Crystals with the rock-salt structure that contain iodine compared by lattice parameter a, density and minimum direct gap

For 6 crystals with the rock-salt structure that contain iodine, the table gives the lattice parameter a, density and minimum direct gap that SCAN calculations in VASP yield.

| crystal | a (Å) | density (g/cm³) | minimum direct gap (eV) |
|---|---|---|---|
| InI | 6.9611 | 4.760 | 1.502 |
| AgI | 6.0941 | 6.890 | 2.929 |
| CsI | 7.7568 | 3.697 | 4.418 |
| NaI | 6.4236 | 3.756 | 4.450 |
| KI | 7.0583 | 3.136 | 4.558 |
| LiI | 6.0044 | 4.107 | 5.125 |

The density ranges from 3.136 g/cm³ for KI to 6.890 g/cm³ for AgI. In most cases, a crystal with a larger lattice parameter a shows a lower density. Compare InI with NaI: the lattice parameter a is 6.9611 Å for InI and 6.4236 Å for NaI, while the density is 4.760 g/cm³ and 3.756 g/cm³. So the crystal with the larger lattice parameter a here has the higher density.